### Films that contain gallium: minimum direct gap, ionisation energy and electron affinity

For 9 films that contain gallium I have put together the minimum direct gap, ionisation energy and electron affinity below. None of these numbers are measured. They come from PBE+D3 calculations run in SIESTA 5.4.2. Before these calculations, the structures were relaxed with PBE, which is a different method from the one used for the values here.

| crystal | crystal structure | film | minimum direct gap (eV) | ionisation energy (eV) | electron affinity (eV) |
|---|---|---|---|---|---|
| AlGaO3(11-20) | R3c | 7.4 Å | 2.11 | 7.006 | 4.891 |
| Ga2O3(100) | C2/m | 6.1 Å | 2.00 | 6.996 | 5.007 |
| GaN(10-10) | wurtzite | 8.4 Å | 1.67 | 5.532 | 3.972 |
| Al2GaP3(100) | I-4m2 | 5.8 Å | 0.61 | 5.383 | 4.930 |
| GaIn2P3(100) | I-4m2 | 4.1 Å | 1.61 | 5.308 | 3.702 |
| Ga5As3P2(11-20) | R3m | 4.0 Å | 1.99 | 5.249 | 3.462 |
| Al2Ga2InSb5(11-20) | R3m | 8.9 Å | 1.08 | 4.551 | 3.717 |
| AlGa4P5(100) | I-4 | 17.4 Å | 1.36 | 4.505 | 3.314 |
| Na2LiGaAs2(110) | Cmce | 13.9 Å | 0.79 | 3.886 | 3.172 |

As a rough guide, the crystals whose minimum direct gap is larger are mostly also the ones whose ionisation energy is higher. The tendency does not hold for AlGa4P5(100) and Al2GaP3(100). Although AlGa4P5(100) has a larger minimum direct gap (1.36 eV against 0.61 eV), its ionisation energy (4.505 eV) is lower than that of Al2GaP3(100) (5.383 eV).

The minimum direct gap ranges from 0.61 eV for Al2GaP3(100) up to 2.11 eV for AlGaO3(11-20). The minimum direct gap is almost identical for Ga2O3(100) and Ga5As3P2(11-20), at 2.00 eV and 1.99 eV. Their ionisation energy is not: 6.996 eV for Ga2O3(100) and 5.249 eV for Ga5As3P2(11-20).